# Calculated mean nearest-neighbour distance, maximum zone-centre phonon frequency without LO shift and minimum optical phonon frequency for crystals of space group R-3c

Below you find the mean nearest-neighbour distance, maximum zone-centre phonon frequency without LO shift and minimum optical phonon frequency of 17 crystals of space group R-3c. None of these values were measured. They were calculated with MACE-MPA-0 in MACE 0.3.16.

```
crystal	mean nearest-neighbour distance (Å)	max. phonon at Γ, no LO shift (cm⁻¹)	min. optical phonon at Γ (cm⁻¹)
TaCu5	2.587	209.13	47.27
Ga2S3	2.414	324.89	57.25
LuScS3	2.479	348.65	-184.33
Ni2O3	1.935	481.73	154.63
CdPbO3	2.134	529.91	-162.40
YTiO3	2.069	549.39	-104.44
ScMnO3	2.014	556.39	-232.99
YFeO3	2.065	582.22	-111.30
GaBiO3	2.079	630.56	-140.58
ScBiO3	2.158	634.28	-147.01
YGaO3	2.039	684.41	-106.12
YAlO3	1.977	748.33	50.44
LuAlO3	1.951	754.48	-47.16
ZnSiO3	1.708	989.44	128.74
GaBO3	1.514	1189.40	199.15
NiCO3	1.453	1340.54	206.25
AlH3	1.729	1941.94	340.51
```

There is a tendency in the table. Crystals with a higher maximum zone-centre phonon frequency without LO shift generally show a smaller mean nearest-neighbour distance. It holds for most crystals, but not necessarily for all. Not every crystal follows this trend. Compare ScBiO3 with Ni2O3. ScBiO3 has the higher maximum zone-centre phonon frequency without LO shift of the two, 634.28 cm⁻¹ against 481.73 cm⁻¹. Yet its mean nearest-neighbour distance is larger, 2.158 Å against 1.935 Å. Look at the signs of the phonon frequencies in this table. A negative value here stands for an imaginary frequency. An imaginary frequency means that the structure is not stable in this form.